## Sheets that contain zinc, band gap and energy above the bulk

Below are 9 sheets that contain zinc with their band gap and energy above the bulk. All values were calculated in VASP 6.6.1 at the PBE+D3(BJ) level.

\begin{tabular}{lrrr}
\hline
crystal & form & band gap (eV) & energy above the bulk (J/m²) \\
\hline
Zn2NCl & 3 layers & 0.0 & 0.375 \\
ZnCuAsBr & 2 layers & 0.0 & 0.329 \\
ZnSnTe2 & 3 layers & 0.0 & 0.476 \\
Zn2AsBr & 3 layers & 0.0 & 0.321 \\
ZnCd3Se4 & 2 layers & 1.4 & 0.498 \\
MgZnI4 & single layer & 2.1 & 0.227 \\
MgZnAsCl & single layer & 0.0 & 0.343 \\
MgZnH4O4 & 3 layers & 2.5 & 0.611 \\
ZnCd2Cl6 & 2 layers & 3.8 & 0.204 \\
\hline
\end{tabular}

Plotted against the energy above the bulk, the band gap would show no clear pattern for these entries. Range of energy above the bulk: from 0.204 J/m² for ZnCd2Cl6 up to 0.611 J/m² for MgZnH4O4.